Lattice parameter a and density of states near the Fermi level across crystals of the CdI2 type

Below are 12 crystals of the CdI2 type with their lattice parameter a and density of states near the Fermi level, all computed at the PBEsol level using VASP.

\begin{tabular}{lrr}
\hline
crystal & a (Å) & DOS within 0.2 eV of the Fermi level (states/eV per atom) \\
\hline
In2F & 3.2229 & 0.257 \\
AgAu2 & 2.8641 & 0.270 \\
LiAg2 & 2.8332 & 0.278 \\
Mg2Pb & 3.3622 & 0.324 \\
NiGe2 & 3.0704 & 0.356 \\
MgAl2 & 2.9635 & 0.363 \\
NiTe2 & 3.8276 & 0.528 \\
WMo2 & 4.4401 & 0.552 \\
In2Ni & 3.2039 & 0.602 \\
AsTe2 & 4.1502 & 0.623 \\
Nb2Mo & 4.5095 & 0.846 \\
Ru2Mo & 4.3151 & 0.980 \\
\hline
\end{tabular}

Looking across the table, density of states near the Fermi level and lattice parameter a mostly move together, a higher density of states near the Fermi level usually meaning a larger lattice parameter a. Compare MgAl2 and In2F: MgAl2 has the higher density of states near the Fermi level, 0.363 states/eV per atom against 0.257 states/eV per atom, yet its lattice parameter a of 2.9635 Å is smaller than the 3.2229 Å found for In2F. In2Ni is another exception: its density of states near the Fermi level of 0.602 states/eV per atom is higher than the 0.324 states/eV per atom of Mg2Pb, yet its lattice parameter a of 3.2039 Å is smaller than the 3.3622 Å of Mg2Pb.